Below you will find 11 crystals of space group Cm, each with its transverse speed of sound and volume per atom as calculated in GPAW with PBE.

\begin{tabular}{lrr}
\hline
crystal & transverse speed of sound (km/s) & volume per atom (Å³) \\
\hline
Cs2Rb2Se3S3 & 1.273 & 36.1 \\
SiGe2C3 & 5.280 & 11.9 \\
Si11Ge & 4.898 & 20.8 \\
Al2GaSbAs2 & 2.885 & 25.7 \\
Li2TiCu2S4 & 2.715 & 19.0 \\
TaNbP2 & 3.586 & 15.9 \\
Sc2AlInN4 & 4.823 & 11.1 \\
GeSnTeS & 1.907 & 27.0 \\
Al3Ga3Bi2SbAs3 & 2.309 & 27.7 \\
GeSnS2 & 2.201 & 23.2 \\
Al4SbAsP2 & 3.496 & 23.7 \\
\hline
\end{tabular}

The transverse speed of sound is highest for SiGe2C3 (5.280 km/s) and lowest for Cs2Rb2Se3S3 (1.273 km/s). There is a tendency for a higher transverse speed of sound to go with a smaller volume per atom. It is a tendency, not a strict rule.

An example that does not fit is Si11Ge, whose transverse speed of sound of 4.898 km/s is higher than the 3.586 km/s of TaNbP2, while its volume per atom, at 20.8 Å³, is larger than the 15.9 Å³ of TaNbP2. The 4 crystals that contain sulfur have a mean transverse speed of sound of 2.024 km/s, the others one of 3.897 km/s.